## Net spin moment per atom and band gap of films with (11-20) faces

This table contains calculated values of net spin moment per atom and band gap for 11 films with (11-20) faces. All calculations were done in VASP using r2SCAN.

```
crystal	crystal structure	film	net moment per atom (μB)	band gap (eV)
CrCuS2(11-20)	R3m	5.2 Å	0.750	0.0
MnZnS2(11-20)	P3m1	3.8 Å	1.250	1.9
NaCrS2(11-20)	R-3m	8.8 Å	0.750	0.5
CoPtO2(11-20)	R-3m	8.4 Å	0.149	0.0
MnZn4Se5(11-20)	R3m	4.1 Å	0.500	2.0
KCrS2(11-20)	R-3m	7.2 Å	0.750	0.6
GdInN2(11-20)	R-3m	3.5 Å	1.750	0.5
CsCrS2(11-20)	R-3m	5.5 Å	0.583	0.4
NaCrSe2(11-20)	R-3m	5.5 Å	0.750	0.0
FePdTe2(11-20)	P-3m1	8.0 Å	0.898	0.0
TiSbO3(11-20)	R3m	5.6 Å	0.200	0.5
```

Comparing the net spin moment per atom with the band gap for these crystals gives no clear relation.